We calculated the maximum shift of a host atom and maximum gap near the Fermi level of 8 fluorine interstitials with PBEsol, running the calculations in Quantum ESPRESSO. The table gathers the results.

```json
[
  {"crystal": "Sc2InN3", "crystal structure": "P-3m1", "defect": "F interstitial, cell of 37 atoms", "max. shift of a host atom (Å)": 0.542, "max. gap near the Fermi level (eV)": 1.1},
  {"crystal": "SiC", "crystal structure": "P6_3mc", "defect": "F interstitial, cell of 33 atoms", "max. shift of a host atom (Å)": 0.085, "max. gap near the Fermi level (eV)": 2.0},
  {"crystal": "CdSe", "crystal structure": "wurtzite", "defect": "F interstitial, cell of 37 atoms", "max. shift of a host atom (Å)": 0.288, "max. gap near the Fermi level (eV)": 0.6},
  {"crystal": "Li2TaNbO6", "crystal structure": "R3", "defect": "F interstitial, cell of 41 atoms", "max. shift of a host atom (Å)": 0.262, "max. gap near the Fermi level (eV)": 3.2},
  {"crystal": "Al8Sb4As3P", "crystal structure": "C2", "defect": "F interstitial, cell of 33 atoms", "max. shift of a host atom (Å)": 0.342, "max. gap near the Fermi level (eV)": 1.1},
  {"crystal": "Al2S3", "crystal structure": "R-3c", "defect": "F interstitial, cell of 31 atoms", "max. shift of a host atom (Å)": 0.603, "max. gap near the Fermi level (eV)": 2.0},
  {"crystal": "NaF", "crystal structure": "rock salt", "defect": "F interstitial, cell of 33 atoms", "max. shift of a host atom (Å)": 0.882, "max. gap near the Fermi level (eV)": 4.6},
  {"crystal": "ScAl2N3", "crystal structure": "Cm", "defect": "F interstitial, cell of 37 atoms", "max. shift of a host atom (Å)": 0.140, "max. gap near the Fermi level (eV)": 3.3}
]
```

For maximum gap near the Fermi level, the table runs from 0.6 eV for the F interstitial in CdSe up to 4.6 eV for the F interstitial in NaF. Plotting maximum gap near the Fermi level against maximum shift of a host atom for these crystals would give no clear trend.